All entries in the table below, the maximum shift of a host atom, density of states near the Fermi level and defect formation energy of 8 point defects in crystals that contain arsenic, are results of calculations with LDA performed in the unnamed code.

| crystal | crystal structure | defect | max. shift of a host atom (Å) | DOS within 0.4 eV of the Fermi level (states/eV per atom) | defect formation energy (eV) |
|---|---|---|---|---|---|
| Al3GaIn2As6 | C2/m | In vacancy, cell of 35 atoms | 0.45 | 0.4 | 1.114 |
| CuGeAs | half-Heusler | As-on-Cu antisite, cell of 24 atoms | 0.14 | 0.3 | 1.377 |
| MgZn2As2P4 | P-42m | Zn vacancy, cell of 35 atoms | 1.62 | 0.4 | 0.920 |
| GaInSbAs | R3m | Sb interstitial, cell of 53 atoms | 1.68 | 0.2 | 2.190 |
| NaFeAs | P4/nmm | Na vacancy, cell of 23 atoms | 0.10 | 0.6 | 1.030 |
| Ga2BiAs | R3m | Ga interstitial, cell of 29 atoms | 0.12 | 0.2 | 1.314 |
| AlGaBiAs | R3m | Ga-on-As antisite, cell of 28 atoms | 0.11 | 0.2 | 1.124 |
| Ga5AsP2N2 | R3m | H interstitial, cell of 41 atoms | 0.75 | 0.1 | -0.024 |

In this table, the defect formation energy and the density of states near the Fermi level show no clear relation to each other. The defect formation energy is highest for the Sb interstitial in GaInSbAs (2.190 eV) and lowest for the H interstitial in Ga5AsP2N2 (-0.024 eV).